Comparing point defects in crystals that contain fluorine by maximum atomic spin moment and gap between filled and empty levels

For 10 point defects in crystals that contain fluorine, the table gives the maximum atomic spin moment and gap between filled and empty levels as calculated with LDA. The calculations were run in CP2K. The crystal structures used here were relaxed beforehand with r2SCAN.

\begin{tabular}{lrrrr}
\hline
crystal & crystal structure & defect & max. spin moment of an atom (μB) & gap between filled and empty levels (eV) \\
\hline
CaCrF4 & I4/mcm & Cl-doped, cell of 24 atoms & 3.987 & 1.03 \\
CrF3 & R-3c & F vacancy, cell of 31 atoms & 3.445 & 0.07 \\
MoBiF6 & R-3 & Bi-on-Mo antisite, cell of 32 atoms & 2.858 & 1.16 \\
PbClF & P4/nmm & Se-doped, cell of 24 atoms & 0.806 & 0.13 \\
NaIO2F2 & Cmcm & Hg-doped, cell of 24 atoms & 0.673 & 0.05 \\
AlF3 & R-3c & F vacancy, cell of 31 atoms & 0.539 & 0.88 \\
PbF2 & Pnma & F vacancy (3-fold site), cell of 23 atoms & 0.524 & 0.04 \\
K2NaAlF6 & Fm-3m & Al vacancy, cell of 39 atoms & 0.493 & 0.95 \\
AgHF2 & R-3m & H vacancy, cell of 31 atoms & 0.115 & 0.00 \\
NaBiF4 & R-3m & Zn-doped, cell of 24 atoms & 0.068 & 0.00 \\
\hline
\end{tabular}

In this table, a larger gap between filled and empty levels mostly goes along with a larger maximum atomic spin moment. This does not hold for the Al vacancy in K2NaAlF6 and the F vacancy in CrF3. Although the Al vacancy in K2NaAlF6 has the larger gap between filled and empty levels of the two (0.95 eV against 0.07 eV), its maximum atomic spin moment is smaller, at 0.493 μB against 3.445 μB.